# Computed minimum direct gap and refractive index of crystals that contain gallium

The table below lists the minimum direct gap and refractive index of 10 crystals that contain gallium, calculated with PBE in Quantum ESPRESSO. For the structure relaxation, PBEsol was used, which is not the method behind the values shown here. Keep in mind that the mean atomic mass is given by the formula. It is not an output of the calculations.

```
crystal    structure  minimum direct gap (eV)  mean atomic mass (u)  long-wavelength refractive index
GaCuO2      P6_3/mmc                    1.738                 41.32                               2.4
GaN        NiAs type                    1.740                 41.87                               3.0
GaN      zinc blende                    1.786                 41.87                               2.4
YScGaN3         P3m1                    1.798                 40.93                               3.1
GaP      zinc blende                    1.888                 50.35                               3.2
GaN         wurtzite                    1.964                 41.87                               2.4
GaN        rock salt                    2.816                 41.87                               2.8
GaAlN2        Pmn2_1                    2.950                 31.18                               2.3
GaAl3N4        P-43m                    3.433                 25.84                               2.2
GaBO3           R-3c                    4.253                 25.71                               1.9
```

The refractive index and the mean atomic mass tend to move together in this table, although not every pair of crystals follows the pattern. Not every pair fits. Take YScGaN3 (refractive index 3.1, mean atomic mass 40.93 u) and GaN (zinc blende) (refractive index 2.4, mean atomic mass 41.87 u): YScGaN3 has the higher refractive index, yet its mean atomic mass is lower. The highest refractive index in the table belongs to GaP and the lowest refractive index to GaBO3.